The table lists density of states near the Fermi level, distance to the site's neighbours and change in volume per atom for 13 point defects in crystals that contain titanium. All values were calculated with r2SCAN in the unnamed code.

| crystal | crystal structure | defect | DOS within 0.4 eV of the Fermi level (states/eV per atom) | mean distance to neighbours (Å) | change in volume (%) |
|---|---|---|---|---|---|
| Ti2N | rutile | 6.25% V | 0.48 | 2.0274 | -1.0 |
| Ti | hcp | Zn-doped, cell of 36 atoms | 1.10 | 2.8709 | -0.7 |
| TiAu | P4/nmm | Pt-doped, cell of 32 atoms | 0.55 | 2.9743 | -0.3 |
| Ti2Rh | I4/mmm | Mn-doped, cell of 27 atoms | 0.60 | 2.8957 | -0.3 |
| Ti3Nb2CN4 | Cm | Ta-doped, cell of 30 atoms | 0.39 | 2.1749 | -0.1 |
| TiPt8 | I4/mmm | 4.17% Au | 0.80 | 2.8117 | 0.5 |
| TiSe | NiAs type | Hf-doped, cell of 36 atoms | 0.66 | 2.6528 | 0.8 |
| Ti3Pd5 | P4/mmm | Hf-doped, cell of 32 atoms | 0.67 | 2.9569 | 1.0 |
| ZrHfTi4N6 | C2/m | 16.7% C | 0.35 | 2.1910 | 1.3 |
| TiAlCo2 | Heusler | Sn-doped, cell of 32 atoms | 0.33 | 2.5882 | 1.8 |
| Zr2Hf2TiN5 | R3m | Pb-doped, cell of 40 atoms | 0.31 | 2.4419 | 2.5 |
| Ti3CN2 | P-3m1 | 25% B | 0.33 | 2.2205 | 3.1 |
| TiRuO4 | Cmmm | 25% N | 0.24 | 2.0279 | 4.0 |

Crystals with a higher density of states near the Fermi level mostly have a smaller change in volume per atom. The rule has exceptions. Compare TiPt8 with 4.17% Au with Ti2N with 6.25% V. The density of states near the Fermi level of TiPt8 with 4.17% Au is higher: 0.80 states/eV per atom against 0.48 states/eV per atom. The change in volume per atom of TiPt8 with 4.17% Au is larger: 0.5 % against -1.0 %. Of the crystals in the table, TiRuO4 with 25% N has the largest change in volume per atom, at 4.0 %. The smallest change in volume per atom belongs to Ti2N with 6.25% V, at -1.0 %.